The following table holds calculated values. It gives the volume per atom and density for 9 crystals of space group P4/mmm. The calculations used PBE in VASP. The column for mean atomic mass needs no calculation. It is taken from the chemical formula.

```
crystal   volume per atom (Å³)  mean atomic mass (u)  density (g/cm³)
NdBi2S3                   23.4                 109.7              7.8
Nb2Sn2S                   22.3                  91.1              6.8
SiTe4H                    29.6                  89.9              5.0
B3Bi2Br                   26.0                  88.4              5.6
AgPbCl4                   26.3                  76.1              4.8
MgCd2SO2                  16.6                  52.2              5.2
TiAl4Ni3                  13.1                  41.5              5.2
YMg2O2                    13.7                  33.9              4.1
Be3Al5                    13.6                  20.2              2.5
```

In most cases, the crystal with the higher mean atomic mass also has the larger volume per atom. Compare Nb2Sn2S with AgPbCl4. The mean atomic mass is higher for Nb2Sn2S (91.1 u against 76.1 u). The volume per atom is smaller for Nb2Sn2S (22.3 Å³ against 26.3 Å³). This runs against the tendency.

NdBi2S3 and SiTe4H form another exception. NdBi2S3 has the higher mean atomic mass, at 109.7 u against 89.9 u. Yet its volume per atom is smaller, at 23.4 Å³ against 29.6 Å³. In mean atomic mass, Nb2Sn2S and SiTe4H hardly differ (91.1 u and 89.9 u). In volume per atom they differ clearly (22.3 Å³ and 29.6 Å³). The largest volume per atom belongs to SiTe4H. The smallest volume per atom belongs to TiAl4Ni3.